### Calculated volume per atom and density for crystals that contain scandium

Below are volume per atom and density for 8 crystals that contain scandium. Every value is a calculated result. The calculations used MACE-MPA-0+D3(BJ) and were run in MACE 0.3.16.

```
crystal       structure  volume per atom (Å³)  density (g/cm³)
MgScHfIn5O12         C2                14.875              5.7
LuScSi2O7            C2                12.047              4.9
ScAlGaInO6           R3                10.541              5.6
Sc4Te3Se3          P2/m                25.853              5.1
ScAlN2           Pmn2_1                11.674              3.6
Sc3In2N5         I4/mmm                11.798              6.1
Sc7AlN8            Fmm2                12.693              3.7
La4ScIn3O12         P-1                13.916              6.8
```

The volume per atom ranges from 10.541 Å³ for ScAlGaInO6 to 25.853 Å³ for Sc4Te3Se3. Knowing the volume per atom of a crystal in this table says little about its density. The workflow computes density from two quantities. These are the mean atomic mass in u and the volume per atom in Å³. Their quotient, times 1.6605, is the density in g/cm³. The volume per atom is almost equal for ScAlN2 (11.674 Å³) and Sc3In2N5 (11.798 Å³). The density, however, is 3.6 g/cm³ for the first and 6.1 g/cm³ for the second.

Not all of these crystals are known to be makeable. Some exist only on paper, and calculations of this kind do not settle the question.